**A survey of band gap, density and volume per atom in crystals of space group Pm-3n**

Using the unnamed code with PBEsol, the band gap, density and volume per atom were calculated for 6 crystals of space group Pm-3n, and the results are gathered in the table. Only the mean atomic mass is not computed here. It is fixed by the formula of each crystal.

| crystal | band gap (eV) | mean atomic mass (u) | density (g/cm³) | volume per atom (Å³) |
|---|---|---|---|---|
| AlN | 2.54 | 20.49 | 2.68 | 12.72 |
| Ni | 0.00 | 58.69 | 9.21 | 10.58 |
| GaN | 1.56 | 41.87 | 4.98 | 13.96 |
| BN | 4.39 | 12.41 | 2.86 | 7.19 |
| Nb3Au | 0.00 | 118.92 | 11.40 | 17.32 |
| Zn | 0.00 | 65.38 | 7.58 | 14.33 |

Down the group, the band gap decreases step by step: BN 4.39 eV, AlN 2.54 eV, GaN 1.56 eV. Broadly, crystals with a larger band gap tend to have a lower mean atomic mass. Taken as a group, the 3 crystals that contain nitrogen show a mean band gap of 2.83 eV. For the remaining crystals the mean is 0.00 eV.

As a rule, PBEsol gives band gaps that are smaller than the measured values.